**Calculated maximum shift of a host atom and outward shift of the neighbours of point defects in crystals that contain cadmium**

For 17 point defects in crystals that contain cadmium, the maximum shift of a host atom and outward shift of the neighbours were calculated with SevenNet-0, using SevenNet 0.13.0. The table collects the results.

| crystal | crystal structure | defect | max. shift of a host atom (Å) | mean outward shift of neighbours (Å) |
|---|---|---|---|---|
| Ti2MnCdO6 | Pc | Ti vacancy (site 2 of 2), cell of 39 atoms | 0.661 | 0.26 |
| CsCd4As3 | R-3m | Cs vacancy, cell of 31 atoms | 0.157 | -0.04 |
| MgZn3Cd2O6 | C222 | Cd-on-Zn antisite (site 2 of 2), cell of 24 atoms | 0.178 | 0.17 |
| ZnCdSn2O6 | R3 | Sn-on-Cd antisite, cell of 40 atoms | 0.137 | -0.11 |
| Mg2ZnCdTe4 | Cm | Mg-on-Cd antisite, cell of 32 atoms | 0.045 | -0.04 |
| Zn2CdSe3 | P3m1 | Zn vacancy (site 2 of 2), cell of 23 atoms | 0.202 | -0.11 |
| GaInCdSe4 | I-4 | In-on-Cd antisite, cell of 35 atoms | 0.051 | -0.03 |
| ZnCdRh4O8 | F-43m | O vacancy (next to 1 Cd and 3 Rh), cell of 27 atoms | 0.537 | -0.18 |
| ZnCdTeSe | Cm | Se vacancy (next to 3 Cd and 1 Zn), cell of 23 atoms | 0.978 | -0.16 |
| CdPbSeS | R3m | S vacancy, cell of 27 atoms | 0.231 | 0.16 |
| TaGaCd2P4 | Pmm2 | Ga-on-Ta antisite, cell of 32 atoms | 0.099 | 0.04 |
| Mg2Zn2CdO5 | R3m | Cd-on-Mg antisite (site 2 of 2), cell of 30 atoms | 0.204 | 0.19 |
| CdSe | zinc blende | Cd vacancy, cell of 31 atoms | 0.265 | -0.26 |
| CdGeAs2 | I-42d | As-on-Cd antisite, cell of 32 atoms | 0.095 | -0.10 |
| ZnCdGe2O6 | R3 | Ge vacancy (site 1 of 2), cell of 39 atoms | 0.518 | 0.29 |
| CdAs2O6 | P-31m | As vacancy, cell of 26 atoms | 0.115 | 0.09 |
| ZnCdO2 | P3m1 | Cd vacancy (site 1 of 3), cell of 35 atoms | 0.454 | 0.18 |

- The outward shift of the neighbours ranges from -0.26 Å for the Cd vacancy in CdSe to 0.29 Å for the Ge vacancy in ZnCdGe2O6.
- In this table, the maximum shift of a host atom and the outward shift of the neighbours show no clear relation.
- Nearly the same maximum shift of a host atom does not mean the same outward shift of the neighbours, as the Zn vacancy in Zn2CdSe3 (0.202 Å, -0.11 Å) and the Cd-on-Mg antisite in Mg2Zn2CdO5 (0.204 Å, 0.19 Å) show.
- For the outward shift of the neighbours, the mean is 0.11 Å over the 8 crystals that contain oxygen and -0.06 Å over all others.